### Substitution energy, density of states near the Fermi level, change in volume per atom and distance to the site's neighbours of gold-doped crystals

This table collects calculated substitution energy, density of states near the Fermi level, change in volume per atom and distance to the site's neighbours for 16 gold-doped crystals, obtained with PBEsol in the unnamed plane-wave code.

```
crystal      crystal structure                      defect  substitution energy (eV)  DOS within 0.4 eV of the Fermi level (states/eV per atom)  change in volume (%)  mean distance to neighbours (Å)
Ni3C                      R-3c  Au-doped, cell of 32 atoms                     1.622                                                       0.57                 2.552                            2.097
Co2PdPtSi4                  Pm  Au-doped, cell of 32 atoms                     1.710                                                       0.27                 2.197                            2.619
WSi2                    I4/mmm  Au-doped, cell of 27 atoms                     2.750                                                       0.30                 1.959                            2.661
MoN                   P6_3/mmc  Au-doped, cell of 32 atoms                     5.625                                                       0.44                 1.898                            2.350
MoP2                    Cmc2_1  Au-doped, cell of 36 atoms                     3.982                                                       0.23                 1.596                            2.582
Zr2Rh                   I4/mcm  Au-doped, cell of 24 atoms                     0.343                                                       1.22                 0.749                            2.827
VIr3                    I4/mmm  Au-doped, cell of 32 atoms                     1.107                                                       0.78                 0.706                            2.745
Al6NiPt3                  P3m1  Au-doped, cell of 30 atoms                     1.343                                                       0.21                 0.698                            2.743
TiPtSi2                     Pm  Au-doped, cell of 32 atoms                     1.333                                                       0.59                 0.665                            2.727
ThOs2Si2                I4/mmm  Au-doped, cell of 25 atoms                     0.545                                                       0.45                 0.651                            2.522
AgPd2Sn                 P4/mmm  Au-doped, cell of 32 atoms                     0.636                                                       0.49                 0.635                            2.845
Pt2Ge                    P-62m  Au-doped, cell of 27 atoms                     0.372                                                       0.18                 0.530                            2.844
AlPt3                   I4/mcm  Au-doped, cell of 32 atoms                     0.523                                                       0.49                 0.522                            2.775
CaPd5                   P6/mmm  Au-doped, cell of 36 atoms                    -0.215                                                       0.81                 0.509                            2.686
Ti                         hcp  Au-doped, cell of 36 atoms                    -0.886                                                       1.29                -0.195                            2.871
HgSn2Pb3Se6                P-1  Au-doped, cell of 36 atoms                     1.468                                                       0.25                -1.130                            2.928
```

The largest change in volume per atom in the table belongs to Au-doped Ni3C, at 2.552 %, and the smallest to Au-doped HgSn2Pb3Se6, at -1.130 %. Most crystals with a larger change in volume per atom show a smaller distance to the site's neighbours. Compared with Au-doped CaPd5, Au-doped Zr2Rh goes against the tendency. Its change in volume per atom is larger (0.749 % against 0.509 %), but its distance to the site's neighbours is larger (2.827 Å against 2.686 Å). Only neutral defects are included. Atoms added or removed are exchanged with the pure elements.